The following table summarises calculated mean nearest-neighbour distance and density for 6 crystals of space group P2/m, obtained with r2SCAN in VASP 6.6.1.

```
crystal,mean nearest-neighbour distance (Å),density (g/cm³)
AlCu,2.5443,5.704
TiMo3N4,2.1500,8.207
Ti3Nb2Ru5,2.6692,9.257
HfMo3N4,2.1912,10.402
ZrMo3N4,2.1859,8.572
HfTi2VS8,2.4016,4.159
```

Neither a rising nor a falling tendency of the density with the mean nearest-neighbour distance can be made out in these data. At 2.6692 Å, the mean nearest-neighbour distance of Ti3Nb2Ru5 is largest among these crystals, and at 2.1500 Å, that of TiMo3N4 is smallest.